### Formation energy and lattice parameter a of crystals of space group Pmm2 that contain nitrogen

Calculated quantities: formation energy and lattice parameter a. Set: 14 crystals of space group Pmm2 that contain nitrogen. Method: r2SCAN. Program: the unnamed code. The column for mean atomic mass is derived from the composition alone.

```
crystal,formation energy (eV/atom),a (Å),mean atomic mass (u)
AlGaPN,-0.60,3.487,35.42
ZrVN2,-1.28,2.791,42.55
NbVN2,-1.27,2.767,42.97
TiNb3N4,-1.44,2.962,47.83
Nb3VN4,-1.27,2.931,48.21
HfTi2Nb3N6,-1.53,3.089,53.08
ZrNb3N4,-1.44,3.018,53.25
Nb3MoN4,-1.05,2.951,53.84
HfTi2TaNb2N6,-1.51,3.095,60.42
GaIn5N6,-0.15,3.467,60.66
HfTi2TaN4,-1.67,2.999,63.90
TaNb3N4,-1.34,2.949,64.46
HfTi2Ta3N6,-1.47,3.087,75.09
TaNbN2,-1.34,2.880,75.47
```

The largest lattice parameter a in the table belongs to AlGaPN (3.487 Å), the smallest to NbVN2 (2.767 Å). Sorting the entries by formation energy does not produce any recognizable order in lattice parameter a. The 3 crystals that contain vanadium have a mean lattice parameter a of 2.830 Å. The others have a mean of 3.089 Å.

These results do not establish that all listed crystals can be made, and some of them exist only on paper.